We ran HSE06@PBE calculations in GPAW on 11 crystals that contain iodine, and what you see in the table are the resulting band gaps. The structures weren't relaxed again. They had been relaxed with PBE before. The mean atomic mass isn't something we calculated. It follows directly from the formula.

| crystal | structure | mean atomic mass (u) | band gap (eV) |
|---|---|---|---|
| KI | rock salt | 83.0 | 4.7 |
| Cs2Ba2I3Cl3 | Pmmm | 102.8 | 4.7 |
| KIO4 | I4_1/a | 38.3 | 4.4 |
| BaSr3I4O2 | Cm | 94.0 | 4.4 |
| K2IBr | P4/mmm | 71.2 | 4.0 |
| TlGeI3 | P2_1/m | 131.5 | 2.6 |
| CsGeI2Br | Fmmm | 107.8 | 2.0 |
| Cs2TlBiI6 | Fm-3m | 144.1 | 1.8 |
| Cs2LiSbI4Br2 | Pm | 106.2 | 1.0 |
| CaZnIN | R3m | 61.6 | 0.9 |
| CsSnICl2 | P4/mmm | 89.9 | 0.9 |

Averaged over the 3 crystals that contain potassium, the band gap is 4.4 eV, while the others come to 2.3 eV. Mean atomic mass and band gap don't seem to be connected in any clear way for these crystals.